Results for crystals that contain oxygen: mean nearest-neighbour distance, minimum direct gap and density

Below are the mean nearest-neighbour distance, minimum direct gap and density of 9 crystals that contain oxygen. All values come from r2SCAN calculations run in GPAW 26.7.0.

```
crystal             mean nearest-neighbour distance (Å)  minimum direct gap (eV)  density (g/cm³)
BaSrZrHfO6 (F-43m)                                 2.25                    3.998             6.80
ZrHfSeO3 (Pmm2)                                    2.12                    1.455             6.82
MgO (zinc blende)                                  1.98                    4.337             2.80
SrSn2PbO6 (Fm-3m)                                  2.20                    2.363             7.79
BeO (zinc blende)                                  1.65                    8.302             2.98
ZrHfTiO6 (Imm2)                                    2.12                    2.137             7.38
BaTi2PbO6 (P4mm)                                   2.06                    2.621             6.96
BaAl2B2O7 (R32)                                    1.57                    5.299             3.00
NaTi2BiO6 (R3)                                     1.97                    3.170             5.96
```

Ranked by density, the crystals largely fall in the reverse order in minimum direct gap, but the match is not exact. One exception is SrSn2PbO6 compared with ZrHfSeO3. Its density of 7.79 g/cm³ exceeds the 6.82 g/cm³ of ZrHfSeO3, while its minimum direct gap of 2.363 eV is larger than the 1.455 eV of ZrHfSeO3. Across the table, BeO is at the top end of the minimum direct gap range with 8.302 eV, and ZrHfSeO3 is at the bottom end with 1.455 eV. Splitting the table, the 3 crystals that contain zirconium give a mean minimum direct gap of 2.530 eV and the others a mean of 4.349 eV.